### Band gap and volume per atom across crystals that contain oxygen

We calculate the band gap and volume per atom of 9 crystals that contain oxygen with vdW-DF3-opt2, running Quantum ESPRESSO 7.5, and collect the results in this table. The calculations do not produce the mean atomic mass. We compute it from the formula.

| crystal | structure | mean atomic mass (u) | band gap (eV) | volume per atom (Å³) |
|---|---|---|---|---|
| Co2CuPtO4 | P2/c | 55 | 0.0 | 10.072 |
| IrRuO4 | I4_1md | 60 | 0.0 | 10.615 |
| Y3MgO | Pm-3m | 61 | 0.0 | 22.107 |
| La4O | Pm-3m | 114 | 0.0 | 27.545 |
| NbO2 | I4_1/a | 42 | 0.4 | 11.794 |
| CoCuO2 | R-3m | 39 | 0.6 | 9.837 |
| Cd2SiO4 | I4/mmm | 45 | 0.6 | 10.560 |
| BaCu2O2 | I4_1/amd | 59 | 1.4 | 16.475 |
| KAs4IO6 | P6/mmm | 47 | 2.4 | 18.630 |

- Crystals with a higher mean atomic mass mostly have a larger volume per atom as well.
- Co2CuPtO4 and NbO2 run against this tendency: Co2CuPtO4 has the higher mean atomic mass (55 u against 42 u), yet its volume per atom is smaller (10.072 Å³ against 11.794 Å³).
- At 27.545 Å³, the volume per atom of La4O is the largest in the table. CoCuO2 sits at the other end with 9.837 Å³.